Worked example: volume per atom and density of crystals that contain ruthenium

The volume per atom and density of 12 crystals that contain ruthenium were calculated with PET-OMat-S. The program was UPET. The results are in the table. Unlike the other values, the mean atomic mass follows directly from the formula.

| crystal | structure | mean atomic mass (u) | volume per atom (Å³) | density (g/cm³) |
|---|---|---|---|---|
| IrRu3 | Cu3Au type | 124 | 13.96 | 14.7 |
| AgRu | WC type | 104 | 15.62 | 11.1 |
| PdPt2RuSi4 | Pm | 89 | 14.87 | 9.9 |
| CuRu2 | P-3m1 | 89 | 13.45 | 10.9 |
| CoRu2 | CdI2 type | 87 | 12.93 | 11.2 |
| AlRu | R-3m | 64 | 14.19 | 7.5 |
| Al4CoRhRu2 | Cmmm | 59 | 13.11 | 7.5 |
| CoPtRu2Si8 | P2/m | 57 | 14.97 | 6.3 |
| LaRu2SbO6 | R3 | 56 | 12.44 | 7.5 |
| PdRuSi4 | P4/mmm | 53 | 15.65 | 5.7 |
| FeRuSi4 | Pmma | 45 | 13.58 | 5.5 |
| TiNi2RuSi8 | P2/m | 41 | 14.55 | 4.7 |

PdRuSi4 has the largest volume per atom in the table, 15.65 Å³. The smallest volume per atom belongs to LaRu2SbO6, with 12.44 Å³. Compare the density with the volume per atom. No clear pattern appears. The density follows from two numbers: the mean atomic mass and the volume per atom. Take mass (u) over volume (Å³) and multiply by 1.6605 to obtain g/cm³. The mean volume per atom is 14.72 Å³ for the 5 crystals that contain silicon. For the others it is 13.67 Å³.

A calculation like this does not show that a crystal can be made. Some of these crystals exist only on paper.